**Computed maximum atomic spin moment and gap between filled and empty levels for point defects in crystals that contain oxygen**

Below are 8 point defects in crystals that contain oxygen. The columns give their maximum atomic spin moment and gap between filled and empty levels. These values come from HSEsol calculations in VASP 6.6.1. All structures had been relaxed with r2SCAN before this step.

```
crystal    crystal structure                        defect  max. spin moment of an atom (μB)  gap between filled and empty levels (eV)
LaAlO3                  Imma                      12.5% Zn                               0.1                                      0.00
SiGeO4                  Cmmm  Ge vacancy, cell of 23 atoms                               0.5                                      0.00
NaReO4                I4_1/a  Na vacancy, cell of 23 atoms                               0.1                                      0.00
LuYTa2O8                  P2    Ti-doped, cell of 24 atoms                               0.3                                      0.26
SiO2                  P3_221                      16.7% Au                               0.3                                      1.26
Ti2GaCuO6                 R3    Pd-doped, cell of 40 atoms                               0.8                                      1.46
Mg4CdO5                I-4m2                         10% N                               0.5                                      1.75
Sc2GaInO6                 R3  In vacancy, cell of 39 atoms                               0.6                                      1.88
```

The gap between filled and empty levels mostly grows with the maximum atomic spin moment. A few crystals may break this pattern. The Ge vacancy in SiGeO4 and Ti-doped LuYTa2O8 go against this tendency. The Ge vacancy in SiGeO4 has the larger maximum atomic spin moment, 0.5 μB against 0.3 μB. Yet its gap between filled and empty levels is smaller, 0.00 eV against 0.26 eV.